# Calculated band gaps of crystals of two elements

I used VASP 6.6.1 with evGW@r2SCAN to calculate the band gaps of 7 crystals of two elements, and the table lists the results. Before these calculations, I relaxed the crystal structures with HSE06+D3. The column of mean atomic masses is derived from the formulas alone.

```
crystal        mean atomic mass (u)  band gap (eV)
HgI (I4/mmm)                  163.7            3.3
CO2 (Pbcn)                     14.7           11.6
HgF (I4/mmm)                  109.8            4.0
HgCl (I4/mmm)                 118.0            5.0
HgBr (I4/mmm)                 140.2            4.1
CO2 (Pnma)                     14.7           11.9
CS2 (Pbcn)                     25.4            6.8
```

As a tendency, the mean atomic mass and the band gap run in opposite directions: the crystals whose mean atomic mass is higher mostly have a band gap that is smaller. Compared with HgF, HgCl has a higher mean atomic mass, 118.0 u against 109.8 u. Its band gap, however, is larger: 5.0 eV for HgCl and 4.0 eV for HgF. Among these crystals, the band gap reaches its maximum of 11.9 eV for CO2 (Pnma) and its minimum of 3.3 eV for HgI. Taking the 3 crystals that contain carbon as a group, I obtain a mean band gap of 10.1 eV, against 4.1 eV for all other entries.